Table of density of states near the Fermi level and volume per atom for crystals of two elements

For 7 crystals of two elements, the density of states near the Fermi level and volume per atom were computed with r2SCAN using VASP, and the results are given in the table.

| crystal | DOS within 0.2 eV of the Fermi level (states/eV per atom) | volume per atom (Å³) |
|---|---|---|
| Nb2S5 (I4/mmm) | 0.421 | 34.245 |
| RuBi2 (Pnnm) | 0.144 | 24.118 |
| NaGe2 (CdI2 type) | 0.415 | 23.278 |
| IrPb (R-3m) | 0.635 | 19.800 |
| Al9Ni (P-6m2) | 0.365 | 15.180 |
| ZnPd (P4/mmm) | 0.205 | 13.991 |
| PdF3 (R-3c) | 0.582 | 13.055 |

Values of the density of states near the Fermi level extend from 0.635 states/eV per atom in the case of IrPb to 0.144 states/eV per atom in the case of RuBi2. No clear relation between the volume per atom and the density of states near the Fermi level is apparent in this table.